# Table of minimum direct gaps for crystals that contain selenium

Listed here are 9 crystals that contain selenium together with their minimum direct gaps, which were obtained from r2SCAN+D3(BJ) calculations in GPAW 26.7.0. Before these calculations, the structures had been relaxed with PBE+D3(BJ). The column of mean atomic masses is derived from the formulas rather than computed.

```
crystal      structure  mean atomic mass (u)  minimum direct gap (eV)
Al2SeS           P-6m2                 41.25                      2.7
SeS                 C2                 55.52                      1.4
SnSeS               P1                 76.58                      1.2
SnSeS           P2_1/m                 76.58                      1.2
AlGa4In3Se8       P3m1                 80.13                      1.1
Ga2TeSe            R3m                 86.50                      0.7
GaInTeSe          P3m1                 97.78                      0.3
BaSe2           I4/mmm                 98.42                      1.4
Bi2TeSeS           R3m                131.32                      0.4
```

The smallest minimum direct gap is found for GaInTeSe (0.3 eV), the largest minimum direct gap for Al2SeS (2.7 eV). Crystals with a larger minimum direct gap tend to have a lower mean atomic mass. An exception is BaSe2: its minimum direct gap (1.4 eV) is larger than that of AlGa4In3Se8 (1.1 eV), yet its mean atomic mass, 98.42 u, is higher than that of AlGa4In3Se8 (80.13 u).